For 8 point defects in crystals that contain oxygen, the table gives the gap between filled and empty levels and distance to the site's neighbours as obtained from PBEsol calculations carried out with VASP 6.6.1.

```
crystal    crystal structure                                             defect  gap between filled and empty levels (eV)  mean distance to neighbours (Å)
Ca3MnO4                 C2/m  8.33% Sc, +0.5% biaxial strain in the (010) plane                                      0.00                             2.19
HfTiO4                 I-4m2                         In-doped, cell of 30 atoms                                      0.00                             2.15
LiInO2              I4_1/amd                                             10% Mg                                      0.00                             2.10
BaZrB2O6                 R-3                         Nb-doped, cell of 40 atoms                                      0.17                             2.03
Al2GaInO6                 R3                                            8.33% N                                      0.21                             2.02
Zn2SiSnO6             P2_1/c                         Al-doped, cell of 40 atoms                                      0.00                             1.90
CaMoO4                I4_1/a                                            6.25% N                                      0.45                             1.82
La3FeO6               Cmc2_1                                            4.17% N                                      0.52                             1.73
```

The distance to the site's neighbours and the gap between filled and empty levels run roughly against each other: a larger distance to the site's neighbours usually comes with a smaller gap between filled and empty levels. An exception is found in Nb-doped BaZrB2O6 and Al-doped Zn2SiSnO6, where the crystal with the larger distance to the site's neighbours, Nb-doped BaZrB2O6 (2.03 Å against 1.90 Å), has the larger gap between filled and empty levels, 0.17 eV against 0.00 eV.